Here are 8 crystals that contain cobalt with their net spin moment per atom, volume per atom and density of states near the Fermi level. Every value was computed with r2SCAN, and the runs were done in the unnamed code.

| crystal | structure | net moment per atom (μB) | volume per atom (Å³) | DOS within 0.2 eV of the Fermi level (states/eV per atom) |
|---|---|---|---|---|
| Al2CoCu | P4/mmm | 0.175 | 12.164 | 0.29 |
| SrCo2O3 | Cmmm | 0.417 | 13.046 | 0.41 |
| In2CoNi | P4/mmm | 0.313 | 15.203 | 0.43 |
| Fe2CoPt5 | I4/mmm | 1.360 | 14.228 | 0.48 |
| Nb2CoCu | P4/mmm | 0.481 | 14.852 | 0.49 |
| Fe5Co4Ni | P4/mmm | 2.335 | 11.471 | 0.61 |
| Fe7Co | Cmmm | 2.520 | 11.568 | 0.63 |
| Co7Ni2 | P-31m | 1.569 | 10.674 | 0.89 |

As a rule, though not without exceptions, a crystal with a larger net spin moment per atom in this table also has a higher density of states near the Fermi level. Not every crystal fits, though. SrCo2O3 has a net spin moment per atom of 0.417 μB against 0.313 μB for In2CoNi, but its density of states near the Fermi level, at 0.41 states/eV per atom, is lower than the 0.43 states/eV per atom of In2CoNi.

Splitting the table helps here: crystals that contain iron (3 of them) average 2.072 μB in net spin moment per atom, the remaining ones 0.591 μB. The net spin moment per atom spans from 0.175 μB for Al2CoCu up to 2.520 μB for Fe7Co.